Computed formation energy and band gap of selected crystals that contain lithium

The table lists the formation energy and band gap of 10 crystals that contain lithium, calculated with optB88-vdW in SIESTA 5.4.2. These results do not indicate whether every listed crystal can be made. Some of the crystals exist only on paper.

```
crystal,formation energy (eV/atom),band gap (eV)
LiMgPtSn (F-43m),-0.67,0.0
LiInO (Pma2),-1.36,0.0
LiMgAuSn (F-43m),-0.40,0.0
Na2Li (I4/mcm),0.05,0.0
Li5AgSO2 (P4/mmm),-1.60,2.4
LiInNCl (R3m),-0.92,1.0
LiScZn4Ge4 (P4mm),-0.09,0.0
Li2MoGeO6 (R-3),-2.13,2.0
LiAlO2 (R3m),-3.00,5.4
LiAlO2 (P3m1),-2.81,1.9
```

There is a tendency for the formation energy to be lower in crystals whose band gap is larger. The trend is broken by Li5AgSO2 and LiAlO2 (P3m1). With 2.4 eV, Li5AgSO2 has a larger band gap than LiAlO2 (P3m1) with 1.9 eV, but the formation energy of Li5AgSO2 (−1.60 eV/atom) is higher than that of LiAlO2 (P3m1) (−2.81 eV/atom).